# Volume per atom and density of states near the Fermi level of crystals of space group I4/mmm that contain silicon

The volume per atom and density of states near the Fermi level given below were computed for 8 crystals of space group I4/mmm that contain silicon at the PBEsol level, with VASP used for all runs.

| crystal | volume per atom (Å³) | DOS within 0.2 eV of the Fermi level (states/eV per atom) |
|---|---|---|
| CoNi2Si6 | 12.7 | 0.156 |
| ScNbSi4 | 17.1 | 0.542 |
| Ni2PdSi6 | 14.0 | 0.318 |
| NiRu2Si6 | 14.2 | 0.445 |
| Re2Si | 13.4 | 0.406 |
| ZrPd2Si2 | 15.6 | 0.538 |
| Hf2MoSi6 | 14.9 | 0.365 |
| YRh2Si2 | 16.0 | 0.425 |

- Volume per atom and density of states near the Fermi level follow each other loosely: the crystals with a larger volume per atom are mostly those with a higher density of states near the Fermi level.
- An exception is found for Ni2PdSi6 and Re2Si: Ni2PdSi6 has the larger volume per atom of the two (14.0 Å³ against 13.4 Å³), yet its density of states near the Fermi level is lower (0.318 states/eV per atom against 0.406 states/eV per atom).
- Of all entries, ScNbSi4 has the largest volume per atom, at 17.1 Å³, while CoNi2Si6 has the smallest volume per atom, at 12.7 Å³.
- Of the crystals listed, 3 contain nickel. Their mean volume per atom is 13.6 Å³, against 15.4 Å³ for the remainder.